The following 13 films that contain niobium were calculated with PBE in Quantum ESPRESSO, and the table reports their mean nearest-neighbour distance, density of states near the Fermi level and surface energy.

| crystal | crystal structure | film | mean nearest-neighbour distance (Å) | DOS within 0.2 eV of the Fermi level (states/eV per atom) | surface energy (J/m²) |
|---|---|---|---|---|---|
| NbSiC2(11-20) | P3m1 | 8.0 Å | 1.91 | 0.33 | 1.708 |
| ZrNb3C4(11-20) | R-3m | 8.0 Å | 2.16 | 0.36 | 3.043 |
| Zr2Ti2NbN5(100) | C2/m | 18.2 Å | 2.11 | 0.41 | 2.467 |
| ScNbB2(100) | Pmn2_1 | 7.9 Å | 2.06 | 0.45 | 2.484 |
| Nb3B2(100) | P4/mbm | 12.4 Å | 2.18 | 0.52 | 3.145 |
| NbP(11-20) | WC type | 11.6 Å | 2.51 | 0.54 | 2.333 |
| Nb4CN2(100) | I4/mmm | 4.4 Å | 2.15 | 0.64 | 1.568 |
| NbPd2MoSi2(100) | Pmn2_1 | 7.4 Å | 2.45 | 0.73 | 2.127 |
| NbW6(110) | C2/m | 8.8 Å | 2.64 | 0.74 | 3.422 |
| Nb5Sb4(001) | I4/m | 7.1 Å | 2.77 | 0.87 | 1.607 |
| NbAl2Ni(100) | I-4m2 | 7.6 Å | 2.53 | 0.90 | 1.811 |
| NbW2Mo(010) | Imm2 | 4.5 Å | 2.64 | 1.25 | 2.848 |
| NbV(010) | Cmmm | 13.9 Å | 2.65 | 1.45 | 2.068 |

Among the crystals listed, Nb5Sb4(001) has the largest mean nearest-neighbour distance, at 2.77 Å, while NbSiC2(11-20) has the smallest, at 1.91 Å. A larger mean nearest-neighbour distance usually goes with a higher density of states near the Fermi level in this table. ZrNb3C4(11-20) and ScNbB2(100) run counter to this tendency. ZrNb3C4(11-20) has the larger mean nearest-neighbour distance of the two, 2.16 Å against 2.06 Å, but a lower density of states near the Fermi level, 0.36 states/eV per atom against 0.45 states/eV per atom.